This brief covers 6 crystals of space group P4/mmm that contain oxygen. Their minimum direct gap and effective hole mass were calculated with GLLB-SC, run in GPAW. Structures come from an earlier relaxation with r2SCAN. Unlike the other columns, the mean atomic mass comes from the formula alone.

| crystal | minimum direct gap (eV) | hole mass (mₑ) | mean atomic mass (u) |
|---|---|---|---|
| HfSnO4 | 2.9 | 1.02 | 60 |
| HfTiPb2O6 | 3.2 | 0.59 | 74 |
| Sr3Hf2SnO9 | 5.8 | 1.95 | 59 |
| HfSnSO2 | 1.4 | 0.16 | 72 |
| TiPbSO2 | 0.7 | 0.17 | 64 |
| BaTiSO2 | 1.9 | 0.64 | 50 |

Of all the entries, Sr3Hf2SnO9 has the largest minimum direct gap, at 5.8 eV. The smallest minimum direct gap, 0.7 eV, is found for TiPbSO2. On the whole, the effective hole mass rises with the minimum direct gap. HfTiPb2O6 and HfSnO4 run against this: HfTiPb2O6 has the larger minimum direct gap (3.2 eV against 2.9 eV), yet its effective hole mass is smaller, 0.59 mₑ against 1.02 mₑ. Of the entries, 3 contain sulfur. Their mean minimum direct gap is 1.3 eV, compared with 4.0 eV for the others.